Each row of the table is one of 18 crystals that contain indium. The columns give the band gap, volume per atom and formation energy from LDA calculations. CP2K was used for all of them.

```
crystal	structure	band gap (eV)	volume per atom (Å³)	formation energy (eV/atom)
ScTiInSiO7	P1	3.43	12.179	-3.0532
ScInO3	P6_3/mmc	2.41	12.460	-2.8034
Al2GaIn2P5	Imm2	1.39	21.738	-0.4191
GaInS2	Pmn2_1	1.23	20.769	-0.6724
Na3In2CoO6	C2/m	1.18	11.009	-1.7355
GaInS2	P-6m2	0.94	22.837	-0.6786
AlIn4AsP4	Cm	0.70	24.294	-0.2868
Al2GaInSb2As2	Pm	0.21	26.400	-0.2382
In2BiSb3	P-6m2	0.00	27.378	0.0965
In4SbAs3	Amm2	0.00	29.156	-0.1607
AlGaIn2As4	R3m	0.00	24.890	-0.2845
In2TeSe	P6_3mc	0.00	31.408	-0.3862
InBP2	P-4m2	0.00	17.247	0.0176
In4CdAs4S	R3m	0.00	27.049	-0.2921
GaInBiAs	Pmm2	0.00	28.987	-0.0691
AlGa2InSb4	R3m	0.00	29.400	-0.1326
GaIn3Sb2As2	Pmm2	0.00	29.185	-0.1417
Ga2InSb2P	I-4m2	0.00	26.714	-0.1329
```

The largest volume per atom in the table is that of In2TeSe. The smallest is that of Na3In2CoO6. The volume per atom and the band gap tend to move in opposite directions. A larger volume per atom mostly comes with a smaller band gap.

Compare Al2GaInSb2As2 with InBP2. The volume per atom of Al2GaInSb2As2 is larger, 26.400 Å³ against 17.247 Å³. But the band gap of Al2GaInSb2As2 is larger, 0.21 eV against 0.00 eV. The 3 crystals that contain oxygen have a mean volume per atom of 11.883 Å³. The others have a mean of 25.830 Å³.

Calculations of this kind do not show whether all of these crystals can be made. Some of them exist only on paper.